Crystals of space group P6_3/mmc: densities of states near the Fermi level

We calculated the densities of states near the Fermi level of 10 crystals of space group P6_3/mmc. The method was WC, and the program was FLEUR. The atomic positions and cells had been relaxed with r2SCAN before these runs. Note one point about the mean atomic mass. It is taken from the formula, not calculated.

```json
[
  {"crystal": "RuB2", "DOS within 0.2 eV of the Fermi level (states/eV per atom)": 0.4, "mean atomic mass (u)": 41},
  {"crystal": "Nb2AlC", "DOS within 0.2 eV of the Fermi level (states/eV per atom)": 0.4, "mean atomic mass (u)": 56},
  {"crystal": "TiAlAg", "DOS within 0.2 eV of the Fermi level (states/eV per atom)": 1.0, "mean atomic mass (u)": 61},
  {"crystal": "Nb2GaC", "DOS within 0.2 eV of the Fermi level (states/eV per atom)": 0.4, "mean atomic mass (u)": 67},
  {"crystal": "YTaN2", "DOS within 0.2 eV of the Fermi level (states/eV per atom)": 0.0, "mean atomic mass (u)": 74},
  {"crystal": "Nb2InC", "DOS within 0.2 eV of the Fermi level (states/eV per atom)": 0.5, "mean atomic mass (u)": 78},
  {"crystal": "ZrNi2Sb", "DOS within 0.2 eV of the Fermi level (states/eV per atom)": 0.8, "mean atomic mass (u)": 83},
  {"crystal": "TiAlPt", "DOS within 0.2 eV of the Fermi level (states/eV per atom)": 0.7, "mean atomic mass (u)": 90},
  {"crystal": "V3Pb", "DOS within 0.2 eV of the Fermi level (states/eV per atom)": 1.4, "mean atomic mass (u)": 90},
  {"crystal": "MgTe2", "DOS within 0.2 eV of the Fermi level (states/eV per atom)": 0.2, "mean atomic mass (u)": 93}
]
```

For these crystals, the density of states near the Fermi level and the mean atomic mass do not seem to be related. The density of states near the Fermi level ranges from 0.0 states/eV per atom for YTaN2 to 1.4 states/eV per atom for V3Pb.